### Density of states near the Fermi level and maximum shift of a host atom of point defects in crystals that contain molybdenum

For 12 point defects in crystals that contain molybdenum, density of states near the Fermi level and maximum shift of a host atom were calculated with PBEsol using VASP. The results are listed below.

| crystal | crystal structure | defect | DOS within 0.4 eV of the Fermi level (states/eV per atom) | max. shift of a host atom (Å) |
|---|---|---|---|---|
| OsMo3 | Pm-3n | Mo vacancy, cell of 31 atoms | 0.934 | 0.15 |
| MgAlMo4 | C2/m | Al-on-Mg antisite, cell of 36 atoms | 0.760 | 0.06 |
| WMo3 | R-3m | Mo-on-W antisite, cell of 32 atoms | 0.609 | 0.00 |
| TaMoC2 | P-6m2 | Ta vacancy, cell of 35 atoms | 0.457 | 0.12 |
| W2MoN3 | R32 | W vacancy, cell of 23 atoms | 0.433 | 0.07 |
| TiAl6Mo | C2/m | Mo-on-Al antisite (next to 8 Al, 2 Mo and 2 Ti), cell of 24 atoms | 0.424 | 0.10 |
| TaWMoP3 | P3m1 | Ta vacancy, cell of 23 atoms | 0.350 | 0.07 |
| TaNb2Al12Mo | Pmmm | Mo-on-Nb antisite, cell of 32 atoms | 0.343 | 0.03 |
| HfMoN2 | P-6m2 | H interstitial, cell of 37 atoms | 0.277 | 0.07 |
| TaWMoN3 | P3m1 | W vacancy, cell of 23 atoms | 0.270 | 0.09 |
| WMoSi4 | C2/m | Si-on-W antisite, cell of 36 atoms | 0.253 | 0.05 |
| NbWMoSi6 | Fmm2 | O interstitial, cell of 28 atoms | 0.241 | 0.21 |

Knowing density of states near the Fermi level gives no clear indication of maximum shift of a host atom for these crystals. Maximum shift of a host atom is largest for the O interstitial in NbWMoSi6 (0.21 Å) and smallest for the Mo-on-W antisite in WMo3 (0.00 Å).